Band gap and formation energy for a set of crystals of space group Pmmm that contain oxygen

Calculations with LDA in GPAW 26.7.0 have given us the band gap and formation energy of 9 crystals of space group Pmmm that contain oxygen, which are set out in the table below. The mean atomic mass in the table is not a result of the calculations but follows directly from the formula. It is worth recalling that LDA tends to give band gaps below the measured values.

| crystal | band gap (eV) | formation energy (eV/atom) | mean atomic mass (u) |
|---|---|---|---|
| Si3GeO8 | 4.04 | -2.7810 | 24 |
| Si3SnO8 | 3.43 | -2.6529 | 28 |
| BaSrTiSnO6 | 2.87 | -3.0382 | 49 |
| SiGeSn6O16 | 1.33 | -2.1111 | 45 |
| TiSi3O8 | 1.08 | -3.0824 | 22 |
| TiMn2AuO4 | 0.00 | -1.4167 | 52 |
| MgCoO2 | 0.00 | -1.8944 | 29 |
| Na3InO2 | 0.00 | -1.0844 | 36 |
| VMn2AuO4 | 0.00 | -1.1368 | 53 |

Of all the entries, Na3InO2 shows the highest formation energy, namely -1.0844 eV/atom, and TiSi3O8 the lowest, namely -3.0824 eV/atom. The table suggests that a higher formation energy goes, more often than not, with a smaller band gap. Against this trend, Si3SnO8 combines a higher formation energy than TiSi3O8 (-2.6529 eV/atom versus -3.0824 eV/atom) with a band gap that is larger (3.43 eV versus 1.08 eV). BaSrTiSnO6 and TiSi3O8 have almost the same formation energy (-3.0382 eV/atom and -3.0824 eV/atom), yet their band gap differs clearly, at 2.87 eV and 1.08 eV. For the rest of the table the mean formation energy is -1.7141 eV/atom, whereas for the 4 crystals that contain silicon it is -2.6568 eV/atom.